For 8 crystals that contain selenium, the isotopically pure lattice thermal conductivity at 300 K and Debye temperature given below were calculated with PBEsol using VASP. Only the mean atomic mass is taken from the formula. The other values are calculated.

| crystal | structure | lattice thermal conductivity at 300 K, single isotopes (W/(m K)) | mean atomic mass (u) | elastic Debye temperature (K) |
|---|---|---|---|---|
| Mg3SeS2 | I-4m2 | 13.51 | 36.0 | 303.60 |
| Zn3SeS2 | I-4m2 | 18.26 | 56.5 | 321.51 |
| MgZn2Se2S | I-4m2 | 11.59 | 57.5 | 275.96 |
| Ga2Se2S | Imm2 | 7.86 | 65.9 | 246.50 |
| Mg2Zn2CdSe5 | I-4m2 | 6.83 | 68.7 | 233.75 |
| FeSe2 | Pnnm | 35.52 | 71.3 | 486.32 |
| ZnGaAgSe3 | Cm | 2.81 | 80.0 | 228.64 |
| Cd2TeSe | I-42d | 4.79 | 107.8 | 170.05 |

Among these crystals, Cd2TeSe has the lowest Debye temperature, 170.05 K, while that of FeSe2 is highest, 486.32 K. Comparing any two crystals, the one with the higher isotopically pure lattice thermal conductivity at 300 K usually has the higher Debye temperature too. For Cd2TeSe and ZnGaAgSe3, the isotopically pure lattice thermal conductivity at 300 K is 4.79 W/(m K) and 2.81 W/(m K), and the Debye temperature is 170.05 K and 228.64 K. Here the crystal with the higher isotopically pure lattice thermal conductivity at 300 K has the lower Debye temperature, against the tendency.